For 6 crystals of space group P-1, I give the minimum direct gap and effective electron mass below. These are calculated values, obtained with PBEsol as implemented in VASP. The column for mean atomic mass is derived from each formula, not computed.

```json
[
  {"crystal": "Na4PbO4", "minimum direct gap (eV)": 1.35, "electron mass (mₑ)": 0.4, "mean atomic mass (u)": 40},
  {"crystal": "Na4SnO4", "minimum direct gap (eV)": 2.16, "electron mass (mₑ)": 0.4, "mean atomic mass (u)": 31},
  {"crystal": "In2PO5", "minimum direct gap (eV)": 2.49, "electron mass (mₑ)": 0.6, "mean atomic mass (u)": 43},
  {"crystal": "Na4GeO4", "minimum direct gap (eV)": 2.97, "electron mass (mₑ)": 0.4, "mean atomic mass (u)": 25},
  {"crystal": "Li2W2O7", "minimum direct gap (eV)": 3.60, "electron mass (mₑ)": 3.4, "mean atomic mass (u)": 45},
  {"crystal": "NaP3H2O9", "minimum direct gap (eV)": 5.49, "electron mass (mₑ)": 0.6, "mean atomic mass (u)": 17}
]
```

I find the largest minimum direct gap for NaP3H2O9 (5.49 eV) and the smallest for Na4PbO4 (1.35 eV). I see a tendency for a larger effective electron mass to go with a larger minimum direct gap. It is not without exceptions. Compare In2PO5 with Na4GeO4: In2PO5 has the larger effective electron mass (0.6 mₑ versus 0.4 mₑ), but a minimum direct gap (2.49 eV) that is smaller than that of Na4GeO4 (2.97 eV). Down the group, the minimum direct gap drops step by step: Na4GeO4 2.97 eV, Na4SnO4 2.16 eV, Na4PbO4 1.35 eV.